### Computed effective electron mass and minimum direct gap across crystals of space group R3m

Calculations with PBE in VASP 6.6.1 give the effective electron mass and minimum direct gap of 7 crystals of space group R3m, collected in the table below. These values rest on structures that had already been relaxed with a different method, PBEsol. Unlike the other columns, the mean atomic mass needs no calculation, since the formula alone fixes it. Some of these crystals exist only on paper, and calculations of this kind cannot show which of them can be made.

```
crystal,electron mass (mₑ),mean atomic mass (u),minimum direct gap (eV)
ScB4N5,2.8,16,2.149
HfTiPb2O6,1.2,74,2.760
Si3SnO8,0.8,28,3.180
ZrHfSn2O6,0.4,60,2.754
ZnPbTe2,0.4,132,1.472
YSc2In2N5,0.4,48,1.151
ZrHf2N4,0.3,72,0.938
```

ScB4N5 tops the list for effective electron mass with 2.8 mₑ, while ZrHf2N4 comes last with 0.3 mₑ. Where the minimum direct gap is larger, the effective electron mass is mostly larger too. The tendency has exceptions, among them Si3SnO8 and ScB4N5. Although the minimum direct gap of Si3SnO8 is larger, at 3.180 eV against 2.149 eV, its effective electron mass is smaller: 0.8 mₑ against 2.8 mₑ.